Here we collect 10 crystals that contain manganese and their formation energy and mean nearest-neighbour distance. Every value was calculated with PBEsol, using Quantum ESPRESSO.

```
crystal	structure	formation energy (eV/atom)	mean nearest-neighbour distance (Å)
MnZnCl2F2	Cmmm	-1.635	2.20
Mn3Cd2O8	C2/m	-1.605	1.93
MnRuP2	Pmn2_1	-0.673	2.29
MnPt3	Cu3Au type	-0.326	2.74
ScMn2	P6_3/mmc	-0.181	2.53
Mn3NiO	P4/mmm	-0.137	2.03
MnAl12	Im-3	-0.104	2.65
MnNiH4	P4/mmm	-0.035	1.75
MnCo	WC type	-0.004	2.40
Mn2CoNi	P4/mmm	0.040	2.46
```

We see no clear connection between the formation energy and the mean nearest-neighbour distance here.